### Crystals of space group Immm: mean nearest-neighbour distance, transverse speed of sound and formation energy

The table below gives the mean nearest-neighbour distance, transverse speed of sound and formation energy of 17 crystals of space group Immm, calculated with SevenNet-l3i5 in SevenNet 0.13.0.

| crystal | mean nearest-neighbour distance (Å) | transverse speed of sound (km/s) | formation energy (eV/atom) |
|---|---|---|---|
| YCr2B6 | 1.9315 | 4.978 | -0.59 |
| SiGe2SnO8 | 1.8615 | 4.380 | -1.79 |
| Hf2TiC3 | 2.2489 | 4.159 | -0.93 |
| TaNbB4 | 2.0138 | 3.997 | -0.68 |
| Hf2SiGeO8 | 1.8813 | 3.919 | -2.72 |
| Mg3ZnF8 | 2.0168 | 3.616 | -3.27 |
| HfSiSn2O8 | 1.9266 | 3.594 | -2.25 |
| Zr2NbO6 | 2.1989 | 3.581 | -2.91 |
| Zr2Hf3N5 | 2.2649 | 3.319 | -1.77 |
| Hf3CN2 | 2.2700 | 3.176 | -1.57 |
| MgZn3F8 | 2.0354 | 2.915 | -2.66 |
| Co2Ir | 2.5342 | 2.882 | 0.03 |
| LaSc2S3 | 2.6300 | 2.816 | -1.95 |
| AlMo3 | 2.7106 | 2.476 | -0.10 |
| Ni2Pd | 2.5369 | 2.388 | 0.03 |
| CoMo3 | 2.6528 | 2.088 | 0.12 |
| Sn3PbSeS3 | 2.9459 | 1.962 | -0.44 |

Where the mean nearest-neighbour distance is larger, the transverse speed of sound is generally lower. One departure from the tendency involves Hf2TiC3 and HfSiSn2O8. Although Hf2TiC3 has the larger mean nearest-neighbour distance of the two, at 2.2489 Å against 1.9266 Å, its transverse speed of sound of 4.159 km/s is higher than the 3.594 km/s of HfSiSn2O8. The values of transverse speed of sound span the interval between Sn3PbSeS3, with 1.962 km/s, and YCr2B6, with 4.978 km/s. The 3 crystals that contain silicon have a mean transverse speed of sound of 3.964 km/s, against 3.168 km/s for the rest.